We calculated electronic permittivity and band gap for 13 crystals that contain calcium. All values come from r2SCAN+D3(BJ)-ATM calculations carried out in the unnamed code.

| crystal | structure | electronic relative permittivity | band gap (eV) |
|---|---|---|---|
| CaCl2 | R-3m | 2.67 | 5.78 |
| Ca2H3NO6 | P-62m | 2.85 | 3.35 |
| CaZnC2O6 | R-3 | 2.91 | 4.81 |
| Ca2PH3O6 | P-62m | 3.00 | 2.03 |
| Ca2AsH3O6 | P-62m | 3.48 | 1.56 |
| Ca2ScTaO6 | Fm-3m | 4.30 | 3.75 |
| CaTiO3 | R-3 | 4.37 | 4.16 |
| CaSe | rock salt | 5.11 | 2.48 |
| SrCaTi2O6 | I-42m | 5.64 | 2.61 |
| CaTe | rock salt | 5.94 | 1.91 |
| CaGaAsO | P6_3mc | 6.88 | 2.10 |
| CaInAsO | P6_3mc | 7.02 | 1.34 |
| Ca4Bi2O | I4/mmm | 8.69 | 1.17 |

In most pairs of crystals, the one with the higher electronic permittivity has the smaller band gap. A departure from this pattern is seen for SrCaTi2O6 and Ca2AsH3O6. Their electronic permittivities are 5.64 and 3.48, so SrCaTi2O6 has the higher electronic permittivity, but the band gaps are 2.61 eV and 1.56 eV, so the band gap of SrCaTi2O6 is larger.